**Crystals of space group Pm and their volume per atom, Debye temperature and longitudinal speed of sound**

The table below lists the volume per atom, Debye temperature and longitudinal speed of sound of 9 crystals of space group Pm. All values were calculated with PBEsol in the unnamed code.

| crystal | volume per atom (Å³) | elastic Debye temperature (K) | longitudinal speed of sound (km/s) |
|---|---|---|---|
| Ba4Cl5F3 | 24.699 | 187 | 3.489 |
| CuAg2Sn | 16.809 | 226 | 3.861 |
| NiPt3Si4 | 14.138 | 373 | 5.221 |
| AlGa5As3PN2 | 18.014 | 384 | 5.498 |
| Mg2ZnCdO4 | 12.829 | 393 | 5.946 |
| Al2Cu2SO3 | 11.118 | 429 | 6.257 |
| Ge5SnN8 | 13.018 | 490 | 6.527 |
| Sc3AlN4 | 12.377 | 620 | 8.412 |
| ScAl2GaN4 | 11.579 | 658 | 8.442 |

On the whole, the volume per atom decreased as the longitudinal speed of sound increased, so that crystals with a higher longitudinal speed of sound mostly had a smaller volume per atom. A comparison of Sc3AlN4 and Al2Cu2SO3 gave a contrary result: Sc3AlN4 had a higher longitudinal speed of sound (8.412 km/s, against 6.257 km/s for Al2Cu2SO3), but its volume per atom was larger (12.377 Å³, against 11.118 Å³). The volume per atom was largest for Ba4Cl5F3, at 24.699 Å³, and smallest for Al2Cu2SO3, at 11.118 Å³.

These results did not settle which of the crystals could actually be made. Some of them were purely hypothetical.